**Volumes per atom across a set of crystals that contain indium**

What follows is a table of 11 crystals that contain indium together with their volumes per atom. The values are not measured but calculated, using PBE as implemented in SIESTA 5.4.2. The column of mean atomic masses is derived from the formulae and does not depend on the calculations.

| crystal | structure | mean atomic mass (u) | volume per atom (Å³) |
|---|---|---|---|
| YSc2Al2InN6 | C2 | 36.0 | 11.505 |
| GaIn3O6 | Cm | 51.0 | 13.885 |
| AlIn2N3 | P3m1 | 49.8 | 14.484 |
| InBiN2 | R-3m | 88.0 | 15.488 |
| InCuSO | Pmm2 | 56.6 | 17.964 |
| InAuSn | P3m1 | 143.5 | 24.797 |
| InCdS2Br | C2/m | 74.3 | 25.110 |
| In2SbAs | R-3m | 106.6 | 26.837 |
| GaIn4As3P2 | R3m | 81.6 | 27.531 |
| In5Sb2P3 | I-4m2 | 91.1 | 30.653 |
| Ga3InSb4 | Pm | 101.4 | 32.086 |

The volume per atom and the mean atomic mass tend to go together: where the volume per atom is larger, the mean atomic mass is mostly higher as well. A departure from this tendency is seen for GaIn4As3P2 and InAuSn. Of the two, GaIn4As3P2 has the larger volume per atom, 27.531 Å³ compared with 24.797 Å³, whereas its mean atomic mass, 81.6 u, is lower than the 143.5 u of InAuSn. With respect to volume per atom, InAuSn and InCdS2Br are almost alike, at 24.797 Å³ and 25.110 Å³, yet the mean atomic mass is 143.5 u for the one and 74.3 u for the other.